**Crystals that contain magnesium, computed density, elastic constant C44 and Debye temperature**

The table lists density, elastic constant C44 and Debye temperature for 11 crystals that contain magnesium, calculated with PBEsol in GPAW 26.7.0.

```
crystal       structure  density (g/cm³)  C44 (GPa)  elastic Debye temperature (K)
KMgBi            P4/nmm            4.585       10.0                         177.48
MgScSe2I          I-4m2            4.068       11.1                         194.73
MgCd2SeS2          P3m1            4.345       14.4                         226.75
LiMgSb           P6_3mc            3.594       15.2                         250.51
Mg3ZnSe4          P-43m            3.745       24.6                         244.84
CaMgGe     half-Heusler            2.997       25.2                         357.70
MgPbS2           P4/mmm            5.538       25.4                         306.09
Mg2AlCuS4         I-42m            2.737       30.0                         359.18
CaMgSi2O6           R-3            3.193       35.9                         723.92
MgGeAs2           I-42d            4.152       36.2                         279.45
Ca2MgS3           P-3m1            2.685       48.0                         478.28
```

At the top of the density range is MgPbS2 with 5.538 g/cm³. At the bottom is Ca2MgS3 with 2.685 g/cm³. A higher density generally goes with a lower Debye temperature, though not in every case. MgPbS2 and MgScSe2I go against this tendency. MgPbS2 has the higher density (5.538 g/cm³ against 4.068 g/cm³), yet its Debye temperature is higher: 306.09 K against 194.73 K. Whether all of these crystals can be made is not settled by calculations of this kind. Some are known only on paper.